The table lists 11 films with (11-20) faces that contain arsenic. For each, it gives the ionisation energy and band gap. All values were calculated with LAK in VASP 6.6.1. These calculations used fixed structures. They had been relaxed earlier with PBE.

```
crystal             crystal structure                    film  ionisation energy (eV)  band gap (eV)
AlInAsP(11-20)                    R3m                   8.2 Å                    5.62          1.838
Ga3SbAs2(11-20)                  P3m1                   8.4 Å                    5.03          1.241
Al2BiAs(11-20)                   P3m1                  10.7 Å                    4.64          1.085
Al2AsP(11-20)                    P3m1                  11.9 Å                    5.83          2.212
Al2GaSb2As(11-20)                P3m1                   8.6 Å                    5.08          1.210
GaIn4Sb3As2(11-20)                R3m                   9.0 Å                    4.90          0.984
AlInAs2(11-20)                    R3m                   8.4 Å                    5.47          1.707
AlBAs2(11-20)                       –  9 Å, As at the surface                    5.20          0.847
Al2SbAs(11-20)                    R3m                   4.2 Å                    5.59          2.063
Al4InAs2P3(11-20)                 R3m                   4.0 Å                    6.09          2.555
Ga2SbAs(11-20)                   P3m1                  10.6 Å                    4.96          1.081
```

The band gap and the ionisation energy tend to rise together. A larger band gap usually comes with a higher ionisation energy. Some crystals may not follow. Al2BiAs(11-20) and AlBAs2(11-20) break this trend. Al2BiAs(11-20) has the larger band gap of the two, 1.085 eV against 0.847 eV. Yet its ionisation energy is lower: 4.64 eV against 5.20 eV.